**Minimum direct gap, mean nearest-neighbour distance and lattice parameter c for a set of crystals of space group R-3: calculated values**

For 6 crystals of space group R-3, the minimum direct gap, mean nearest-neighbour distance and lattice parameter c were calculated with PBEsol+U using VASP 6.6.1. The results are collected in the following table. The mean atomic mass requires no calculation of the crystal, as it is fixed by the chemical formula.

| crystal | mean atomic mass (u) | minimum direct gap (eV) | mean nearest-neighbour distance (Å) | c (Å) |
|---|---|---|---|---|
| ZnSiO3 | 28.3 | 5.1 | 1.8023 | 13.40 |
| In6WO12 | 56.0 | 2.1 | 2.0249 | 8.96 |
| In6TeO12 | 53.1 | 1.2 | 2.0329 | 9.04 |
| CrIn6O12 | 49.1 | 1.1 | 1.9826 | 8.94 |
| In6MoO12 | 51.4 | 2.2 | 2.0240 | 8.96 |
| ZnPtF6 | 46.8 | 2.1 | 1.9503 | 13.48 |

The largest mean nearest-neighbour distance in the table belongs to In6TeO12 (2.0329 Å), the smallest to ZnSiO3 (1.8023 Å). A higher mean atomic mass mostly goes together with a larger mean nearest-neighbour distance in this table. The tendency does not hold for In6WO12 and In6TeO12: with 56.0 u the mean atomic mass of In6WO12 is higher than the 53.1 u of In6TeO12, while the mean nearest-neighbour distance of In6WO12, 2.0249 Å, is smaller than that of In6TeO12, 2.0329 Å.